For 11 films that contain antimony I calculated the ionisation energy and minimum direct gap with PBE, running the calculations in VASP. The table lists the results.

| crystal | crystal structure | film | ionisation energy (eV) | minimum direct gap (eV) |
|---|---|---|---|---|
| Ge2Sb2Te5(010) | Cm | 6.1 Å | 4.539 | 0.764 |
| KSb2(010) | C2/m | 8.4 Å | 3.907 | 0.377 |
| CuSbSe2(010) | Pnma | 6.1 Å | 4.964 | 0.890 |
| Li3Zn2SbO6(010) | C2/m | 9.2 Å | 5.721 | 2.375 |
| Al3In2SbAs4(11-20) | R3m | 8.5 Å | 5.069 | 1.153 |
| Mg2Sn2SbAs3(11-20) | – | 9 Å, Sb at the surface | 4.927 | 0.430 |
| B2SbP(11-20) | P3m1 | 8.7 Å | 4.835 | 0.636 |
| Na6BiSb(11-20) | P-6m2 | 10.9 Å | 3.407 | 0.277 |
| LiZnSb(10-10) | P6_3mc | 11.6 Å | 4.157 | 0.586 |
| Al9SbAs2N6(100) | – | 10 Å, Sb at the surface | 5.123 | 1.394 |
| Ga2SbAs(010) | Pmc2_1 | 7.3 Å | 4.463 | 0.384 |

I see a tendency for crystals with a higher ionisation energy to have a larger minimum direct gap too, with some exceptions. This does not hold for Mg2Sn2SbAs3(11-20) and Ge2Sb2Te5(010): Mg2Sn2SbAs3(11-20) has the higher ionisation energy of the two, 4.927 eV against 4.539 eV, and still the smaller minimum direct gap, 0.430 eV against 0.764 eV. I find the highest ionisation energy for Li3Zn2SbO6(010) (5.721 eV) and the lowest ionisation energy for Na6BiSb(11-20) (3.407 eV).